Calculated density of states near the Fermi level, maximum atomic spin moment and distance to the site's neighbours for 14 point defects in crystals that contain iron are tabulated here. Method: PBEsol, program: GPAW.

```
crystal    crystal structure                      defect  DOS within 0.4 eV of the Fermi level (states/eV per atom)  max. spin moment of an atom (μB)  mean distance to neighbours (Å)
FeBr2                      –             8.33% Cu, sheet                                                      0.851                             3.408                           2.5876
FePd                    R-3m                      25% Mn                                                      1.008                             3.393                           2.6775
VFe2Sn               Heusler                      25% Sb                                                      1.085                             0.735                           2.5458
Fe2AsCl                    –               25% Te, sheet                                                      0.610                             2.227                           2.5054
Fe9Co7                 Pm-3m                    5.56% Mn                                                      0.737                             2.727                           2.4399
TiFe               CsCl type                      25% Co                                                      0.605                             0.610                           2.5337
BaFe2PbO6             P4/mmm                     8.33% F                                                      0.291                             2.909                           2.1778
Fe3Pt             Cu3Au type                    12.5% Pb                                                      1.175                             2.572                           2.6735
Fe2As                 P4/nmm  Cu-doped, cell of 24 atoms                                                      0.996                             2.087                           2.5233
Fe3Ge             Cu3Au type                    12.5% Si                                                      0.937                             2.096                           2.5180
Fe3Co2Ni7               Pmm2                    14.3% Pt                                                      0.830                             2.859                           2.5561
CsFe2SiAs               I4mm  Ba-doped, cell of 25 atoms                                                      0.812                             1.428                           3.5712
AlFeCo2               P4/mmm                    12.5% Mo                                                      0.570                             2.716                           2.4737
TaMnFe4               P6_3mc                      25% Hf                                                      1.170                             3.033                           2.7958
```

The density of states near the Fermi level ranges from 0.291 states/eV per atom for BaFe2PbO6 with 8.33% F to 1.175 states/eV per atom for Fe3Pt with 12.5% Pb. In most cases a larger distance to the site's neighbours comes with a higher density of states near the Fermi level.

Ba-doped CsFe2SiAs and VFe2Sn with 25% Sb run against this: Ba-doped CsFe2SiAs has the larger distance to the site's neighbours (3.5712 Å against 2.5458 Å), yet its density of states near the Fermi level is lower, 0.812 states/eV per atom against 1.085 states/eV per atom. Likewise, Fe3Co2Ni7 with 14.3% Pt has a larger distance to the site's neighbours than Cu-doped Fe2As (2.5561 Å against 2.5233 Å) while its density of states near the Fermi level (0.830 states/eV per atom) is lower than that of Cu-doped Fe2As (0.996 states/eV per atom). TiFe with 25% Co and Cu-doped Fe2As have nearly the same distance to the site's neighbours (2.5337 Å and 2.5233 Å), but their density of states near the Fermi level differs clearly: 0.605 states/eV per atom against 0.996 states/eV per atom.